Using r2SCAN in VASP, we computed the density and formation energy of 11 crystals of space group P4/mmm. The table summarizes these results. The calculations do not produce the mean atomic mass. We obtain it from the formula of each crystal.

```
crystal	density (g/cm³)	formation energy (eV/atom)	mean atomic mass (u)
ZnAl6Hg	5.3	0.12	53.48
RbCu4Te3	6.2	-0.33	90.31
CdSnTeS	6.1	-0.33	97.69
Cd2SeS	6.4	-0.66	83.96
Cs2GaAuI6	5.4	-1.04	129.39
Zr2AsN	6.8	-1.05	67.84
Ti3Nb2MoN6	7.0	-1.39	42.45
Sr2AlBiO6	6.5	-2.43	50.72
LuAl2GaO6	6.8	-2.60	39.47
HfSiO4	8.0	-2.60	45.10
Ba2TaSbO6	7.4	-2.71	67.34
```

In most cases, the crystals with a higher formation energy have a lower density. The trend does not hold for RbCu4Te3 and Cs2GaAuI6. RbCu4Te3 has a formation energy of −0.33 eV/atom, which is higher than the −1.04 eV/atom of Cs2GaAuI6. Its density of 6.2 g/cm³ is still higher than the 5.4 g/cm³ of Cs2GaAuI6. Consider Cs2GaAuI6 and Zr2AsN. Their formation energies are close (−1.04 eV/atom and −1.05 eV/atom). Their densities are clearly different (5.4 g/cm³ and 6.8 g/cm³). Averaged over the 4 crystals that contain oxygen, the density is 7.2 g/cm³. The other crystals give a mean of 6.2 g/cm³. The density spans from 5.3 g/cm³ for ZnAl6Hg to 8.0 g/cm³ for HfSiO4. Whether every crystal here can be made is not settled by such calculations. Some of them are known only on paper.